This table covers 18 crystals of space group Imm2 that contain nickel. For each, it gives the shear modulus, Poisson's ratio and Debye temperature, calculated with MACE-MPA-0 in MACE.

| crystal | shear modulus (GPa) | Poisson's ratio | elastic Debye temperature (K) |
|---|---|---|---|
| CoNi2Ru2Si10 | 29 | 0.420 | 329.03 |
| CoNiPdSi6 | 32 | 0.404 | 349.35 |
| ZnCdNiO3 | 22 | 0.403 | 274.68 |
| CoNiPtSi6 | 38 | 0.388 | 340.21 |
| CoNi2Si3Ge3 | 43 | 0.358 | 367.04 |
| CoNi2Si4Ge2 | 48 | 0.352 | 404.15 |
| Ni3Au | 58 | 0.346 | 312.17 |
| NbNiPt | 81 | 0.334 | 340.94 |
| NiCuRu | 77 | 0.334 | 399.57 |
| TiNiS2 | 37 | 0.327 | 376.16 |
| FeNiPt | 87 | 0.322 | 363.85 |
| CoNiMoSi6 | 70 | 0.314 | 514.90 |
| Co2NiCu | 78 | 0.311 | 439.82 |
| Fe2CoNi2 | 76 | 0.310 | 444.14 |
| Al3CoNi | 54 | 0.310 | 463.88 |
| Fe2Ni4Ir3 | 107 | 0.303 | 401.16 |
| Al2CoNi | 87 | 0.290 | 552.49 |
| Fe3NiB4 | 141 | 0.256 | 738.37 |

The Poisson's ratio largely runs against the Debye temperature. Crystals with a higher Debye temperature mostly show a lower Poisson's ratio. An exception is CoNi2Si4Ge2. Its Debye temperature of 404.15 K is higher than the 363.85 K of FeNiPt. Its Poisson's ratio of 0.352 is higher than the 0.322 of FeNiPt. On average, the Poisson's ratio is 0.373 for the 6 crystals that contain silicon. For the rest, it is 0.321. The Poisson's ratio ranges from 0.256 for Fe3NiB4 to 0.420 for CoNi2Ru2Si10.